# Crystals that contain strontium: minimum direct gaps

The minimum direct gaps in the following table were computed in GPAW with PBEsol, for 7 crystals that contain strontium. The structures used here come from an earlier relaxation with PBE, not with the method used for these values. The mean atomic mass needs no calculation of this kind, since it follows from the formula of each crystal.

```
crystal,structure,mean atomic mass (u),minimum direct gap (eV)
SrTiO3,R3m,36.70,2.606
SrCu2SnSe4,Ama2,81.16,0.302
Sr2ZrHfO6,P4/mmm,54.09,3.656
SrBe3O4,P-62c,22.33,3.997
BaSrTi2O6,R3m,41.67,2.368
SrPbTe2,R-3m,137.50,1.478
Sr2NbBiO6,I4/m,57.31,2.125
```

The mean atomic mass and the minimum direct gap mostly move in opposite directions here: when the mean atomic mass is higher, the minimum direct gap tends to be smaller. This does not hold for Sr2ZrHfO6 and SrTiO3. Although Sr2ZrHfO6 has a higher mean atomic mass, 54.09 u against 36.70 u, its minimum direct gap of 3.656 eV is larger than the 2.606 eV of SrTiO3. Of all the crystals here, SrBe3O4 has the largest minimum direct gap (3.997 eV), while SrCu2SnSe4 has the smallest (0.302 eV).